Properties of crystals of space group P3m1 that contain sulfur: transverse speed of sound and band gap

The table below gives the transverse speed of sound and band gap of 10 crystals of space group P3m1 that contain sulfur, all calculated with LDA in CP2K.

| crystal | transverse speed of sound (km/s) | band gap (eV) |
|---|---|---|
| Ge2SnS3 | 2.5 | 0.249 |
| ZnCd2S3 | 2.1 | 1.020 |
| Zn3HgSe2S2 | 2.1 | 0.645 |
| ZnHgS2 | 1.9 | 0.325 |
| GeSnSeS | 1.8 | 0.000 |
| Cd2HgS3 | 1.7 | 0.207 |
| Cd4TeSeS2 | 1.7 | 0.000 |
| Cd2HgSeS2 | 1.6 | 0.000 |
| CdHgTeS | 1.5 | 0.000 |
| CdHg2Te2S | 1.4 | 0.000 |

- On the whole, the transverse speed of sound is higher where the band gap is larger.
- Compared with Ge2SnS3, ZnCd2S3 has the larger band gap (1.020 eV against 0.249 eV) and yet the lower transverse speed of sound (2.1 km/s against 2.5 km/s).
- Averaged over the 3 crystals that contain zinc, the band gap is 0.663 eV. The remaining crystals average 0.065 eV.